## Calculated band gap, elastic constant C12, Debye temperature and longitudinal speed of sound for crystals of space group Fm-3m

For 8 crystals of space group Fm-3m, band gap, elastic constant C12, Debye temperature and longitudinal speed of sound were computed using r2SCAN in the unnamed code, and the results are collected below.

\begin{tabular}{lrrrr}
\hline
crystal & band gap (eV) & C12 (GPa) & elastic Debye temperature (K) & longitudinal speed of sound (km/s) \\
\hline
CaMnF6 & 3.51 & 13.38 & 410 & 6.1 \\
Ca6AuSiN2 & 0.00 & 34.70 & 382 & 5.5 \\
Ca6SiGeN2 & 0.00 & 37.56 & 455 & 6.5 \\
Ba2LiReO6 & 2.31 & 74.98 & 369 & 4.8 \\
Sr2LiReO6 & 2.13 & 75.83 & 443 & 5.4 \\
Ca2LiReO6 & 2.00 & 79.64 & 501 & 6.0 \\
Zn6SnO8 & 1.74 & 130.98 & 469 & 6.1 \\
Ni7Cu & 0.00 & 173.80 & 494 & 6.1 \\
\hline
\end{tabular}

At 173.80 GPa, the elastic constant C12 of Ni7Cu is the highest in the set, while CaMnF6 sits at the bottom with 13.38 GPa. A higher Debye temperature tends to come with a higher elastic constant C12 in this set. Not every pair fits. CaMnF6 has 410 K for the Debye temperature and Ba2LiReO6 has 369 K, but the elastic constant C12 of CaMnF6 (13.38 GPa) is lower than that of Ba2LiReO6 (74.98 GPa). Each step down the group decreases the elastic constant C12, as the series shows: Ca2LiReO6 79.64 GPa, Sr2LiReO6 75.83 GPa, Ba2LiReO6 74.98 GPa.